**Table of Poisson's ratio, effective electron mass and static permittivity for crystals that contain nitrogen**

For 7 crystals that contain nitrogen, we worked out the Poisson's ratio, effective electron mass and static permittivity. The method was PBE, and the program was Quantum ESPRESSO 7.5. The table shows the values.

\begin{tabular}{lrrrr}
\hline
crystal & structure & Poisson's ratio & electron mass (mₑ) & static relative permittivity \\
\hline
RbScCdN2 & P-4m2 & 0.330 & 0.255 & 15.71 \\
RbMgScN2 & P-4m2 & 0.320 & 0.383 & 12.57 \\
ScInN2 & Pmmn & 0.255 & 0.266 & 48.72 \\
Si3N4 & I-43d & 0.254 & 0.728 & 9.46 \\
GaAl3N4 & P-43m & 0.249 & 0.359 & 8.98 \\
Si2N2O & Cmc2\_1 & 0.212 & 0.448 & 6.29 \\
B3PN2 & I-4m2 & 0.140 & 0.427 & 9.29 \\
\hline
\end{tabular}

There is a trend in the table. Crystals with a higher Poisson's ratio tend to have a higher static permittivity. RbScCdN2 does not fit the trend when compared with ScInN2. It has the higher Poisson's ratio of the two (0.330 and 0.255). However, its static permittivity is lower (15.71 and 48.72). For Poisson's ratio, ScInN2 and Si3N4 are almost equal (0.255 and 0.254). For static permittivity, they are clearly apart (48.72 and 9.46).